## Worked example: c-axis product of resistivity and mean free path, maximum atomic spin moment and basal-plane Drude plasma energy for crystals of space group P4/mmm

The table lists 12 crystals of space group P4/mmm together with their c-axis product of resistivity and mean free path, maximum atomic spin moment and basal-plane Drude plasma energy. All values were calculated with PBEsol in VASP.

```
crystal   c-axis product of resistivity and mean free path (×10⁻¹⁶ Ω m²)  max. spin moment of an atom (μB)  basal-plane Drude plasma energy (eV)
FeCo3                                                               6.89                              2.37                                  6.71
CoCu                                                                7.42                              1.62                                  6.55
AgIr                                                                7.89                              0.33                                  8.11
AgRh                                                                7.93                              0.57                                  7.01
FeAg                                                                8.33                              2.80                                  6.71
NiAg                                                                8.73                              0.28                                  5.83
NiCu                                                                8.94                              0.54                                  6.11
MgTiPt2                                                            10.26                              0.24                                  4.46
Co2PtSi3                                                           10.99                              0.37                                  5.04
CrFe                                                               12.82                              2.41                                  4.36
Al2CoPt                                                            14.04                              0.73                                  6.24
NbCo2Ni                                                            16.86                              0.38                                  3.96
```

The basal-plane Drude plasma energy and the c-axis product of resistivity and mean free path are roughly opposed here. A higher basal-plane Drude plasma energy generally comes with a smaller c-axis product of resistivity and mean free path. An example against the trend is Al2CoPt compared with MgTiPt2. With 6.24 eV against 4.46 eV, Al2CoPt has the higher basal-plane Drude plasma energy. Its c-axis product of resistivity and mean free path, however, is larger: 14.04 ×10⁻¹⁶ Ω m² against 10.26 ×10⁻¹⁶ Ω m².

The largest c-axis product of resistivity and mean free path in the table belongs to NbCo2Ni, at 16.86 ×10⁻¹⁶ Ω m². The smallest belongs to FeCo3, at 6.89 ×10⁻¹⁶ Ω m². Of the crystals in the table, 4 contain silver. Their average c-axis product of resistivity and mean free path is 8.22 ×10⁻¹⁶ Ω m². For the remaining crystals the average is 11.03 ×10⁻¹⁶ Ω m².